### Minimum direct gap and volume per atom across crystals of space group Cm

For 12 crystals of space group Cm, the minimum direct gap and volume per atom were calculated with PBE+D3(BJ) using the unnamed code, and the results are collected below.

| crystal | minimum direct gap (eV) | volume per atom (Å³) |
|---|---|---|
| NaZr2HO5 | 3.301 | 12.87 |
| NaHf2HO5 | 2.996 | 12.74 |
| WTeS | 1.362 | 21.46 |
| W2Se3S | 1.360 | 19.32 |
| Al2GaInTeSe3 | 1.145 | 27.10 |
| NbReMoS6 | 0.975 | 17.47 |
| WMo2S6 | 0.961 | 17.28 |
| ZrHf2Se4S2 | 0.599 | 23.51 |
| HfW2Se2S4 | 0.328 | 19.38 |
| In6Te2Se3S | 0.294 | 30.89 |
| Bi3SbTe5Se | 0.182 | 32.53 |
| BiSbSe3 | 0.174 | 26.79 |

The largest volume per atom belongs to Bi3SbTe5Se, and the smallest to NaHf2HO5. Crystals with a larger volume per atom mostly have a smaller minimum direct gap. It does not hold for WTeS and WMo2S6. Here the crystal with the larger volume per atom, WTeS (21.46 Å³ against 17.28 Å³), is also the one whose minimum direct gap is larger (1.362 eV against 0.961 eV). The 4 crystals that contain tellurium have a mean volume per atom of 28.00 Å³, the others one of 18.67 Å³.